### Crystals of three elements: density and mean nearest-neighbour distance

Listed below are 16 crystals of three elements with their density and mean nearest-neighbour distance. The values were calculated in VASP at the r2SCAN level. The mean atomic mass was taken from the formula and was not calculated.

\begin{tabular}{lrrr}
\hline
crystal & mean atomic mass (u) & density (g/cm³) & mean nearest-neighbour distance (Å) \\
\hline
Hf4CoP (P4/mcc) & 134 & 12.6 & 2.67 \\
Ta2NbC3 (Cmcm) & 82 & 12.1 & 2.23 \\
Pt2PN3 (P2\_1) & 77 & 11.7 & 1.72 \\
Pt4Si3Ge5 (P-43m) & 102 & 9.8 & 2.55 \\
NbMo2N3 (P-3m1) & 54 & 8.8 & 2.19 \\
ZrNb5N6 (Cmmm) & 53 & 8.1 & 2.19 \\
LuAlO3 (P2\_1/m) & 50 & 7.5 & 1.97 \\
CoPtSi4 (R-3m) & 61 & 7.2 & 2.32 \\
CdSnO3 (R-3) & 56 & 7.1 & 2.09 \\
Ga2InN3 (Imm2) & 49 & 6.5 & 1.98 \\
Zr3GeO8 (Cmmm) & 40 & 5.5 & 1.99 \\
MgCuO2 (P4/mmm) & 30 & 5.4 & 2.09 \\
Cd3TeS2 (Cmc2\_1) & 88 & 5.2 & 2.60 \\
Zn2TeS (P-4m2) & 73 & 5.1 & 2.45 \\
Zn4Se3S (Cc) & 66 & 5.0 & 2.39 \\
Zn3TeS2 (Cmc2\_1) & 65 & 4.8 & 2.39 \\
\hline
\end{tabular}

In most cases, a larger mean nearest-neighbour distance went with a higher mean atomic mass. One counterexample was ZrNb5N6, whose mean nearest-neighbour distance of 2.19 Å was larger than that of Pt2PN3, at 1.72 Å. Its mean atomic mass, 53 u, was nevertheless lower than the 77 u found for Pt2PN3. The mean nearest-neighbour distance ranged from 1.72 Å for Pt2PN3 to 2.67 Å for Hf4CoP.